For 9 crystals of four elements, the table gives transverse speed of sound and maximum zone-centre phonon frequency without LO shift. Everything in it was computed with MACE-MPA-0 in MACE.

```
crystal,transverse speed of sound (km/s),"max. phonon at Γ, no LO shift (cm⁻¹)"
In4BiSbP2 (R3m),1.6,278
Sc2AlGaSe6 (R3),2.4,280
LaGdSeO2 (P3m1),2.7,380
CoNiPtRu (P4mm),2.9,210
MnPd2Pt2Ru3 (Pmmm),2.9,194
La2AlFeO6 (C2/m),3.3,587
TiNbW3N5 (P3m1),3.8,576
Nb2CrCN2 (P-3m1),3.9,453
CsNaNb2O6 (P4/mmm),4.2,783
```

The maximum zone-centre phonon frequency without LO shift ranges from 194 cm⁻¹ for MnPd2Pt2Ru3 up to 783 cm⁻¹ for CsNaNb2O6. As a rule, a higher transverse speed of sound goes along with a higher maximum zone-centre phonon frequency without LO shift in this table, though it doesn't hold for every pair. A case that breaks the pattern is MnPd2Pt2Ru3. Its transverse speed of sound is higher than that of Sc2AlGaSe6 (2.9 km/s vs. 2.4 km/s), and still its maximum zone-centre phonon frequency without LO shift is lower, 194 cm⁻¹ against 280 cm⁻¹ for Sc2AlGaSe6. The same thing happens with Nb2CrCN2 and La2AlFeO6. The transverse speed of sound of Nb2CrCN2 is higher than that of La2AlFeO6 (3.9 km/s vs. 3.3 km/s), yet its maximum zone-centre phonon frequency without LO shift is lower (453 cm⁻¹ vs. 587 cm⁻¹). Averaged over the 3 crystals that contain niobium, the maximum zone-centre phonon frequency without LO shift is 604 cm⁻¹, compared with 322 cm⁻¹ for the others.